Results for crystals that contain scandium: formation energy, maximum zone-centre phonon frequency without LO shift and volume per atom

This table collects calculated values of formation energy, maximum zone-centre phonon frequency without LO shift and volume per atom for 17 crystals that contain scandium. The calculations used SevenNet-l3i5 as implemented in SevenNet.

| crystal | formation energy (eV/atom) | max. phonon at Γ, no LO shift (cm⁻¹) | volume per atom (Å³) |
|---|---|---|---|
| ScPb2SbO6 (Fm-3m) | -1.856 | 764 | 13.7 |
| ScIn2Cu3O6 (C2/m) | -1.551 | 643 | 13.8 |
| Y4MgScFe2 (R-3m) | 0.207 | 203 | 23.5 |
| MgSc6HfO12 (C2) | -3.282 | 768 | 14.2 |
| Sc5Al2P7 (C2/m) | -1.127 | 316 | 18.1 |
| KScTi2O6 (P4/mmm) | -2.785 | 842 | 11.6 |
| LaScAl2O6 (Fm-3m) | -3.057 | 797 | 10.4 |
| LaScAlBiO6 (I-4) | -2.768 | 704 | 12.2 |
| Sc3TiAl2O9 (P4/mmm) | -2.807 | 795 | 10.4 |
| LuYSc2O6 (P3m1) | -3.473 | 588 | 12.3 |
| ScSbTe3 (Immm) | -0.470 | 194 | 31.2 |
| YSc2AlO6 (P-6m2) | -3.200 | 783 | 12.6 |
| Sc2AlBiO6 (P-6m2) | -2.536 | 824 | 13.1 |
| ScAlP2 (P4/mmm) | -0.842 | 319 | 17.6 |
| KScZr2O6 (Amm2) | -2.982 | 759 | 14.6 |
| LuSc2AlO6 (R3) | -3.388 | 646 | 11.4 |
| Sc2GeTe4 (I-4m2) | -0.820 | 183 | 29.4 |

At 0.207 eV/atom, the formation energy of Y4MgScFe2 is the highest in the table. At the other end stands LuYSc2O6, with -3.473 eV/atom. The volume per atom broadly follows the formation energy. One exception is LaScAlBiO6. Its formation energy of -2.768 eV/atom exceeds the -3.282 eV/atom of MgSc6HfO12, but its volume per atom (12.2 Å³) is smaller than that of MgSc6HfO12 (14.2 Å³).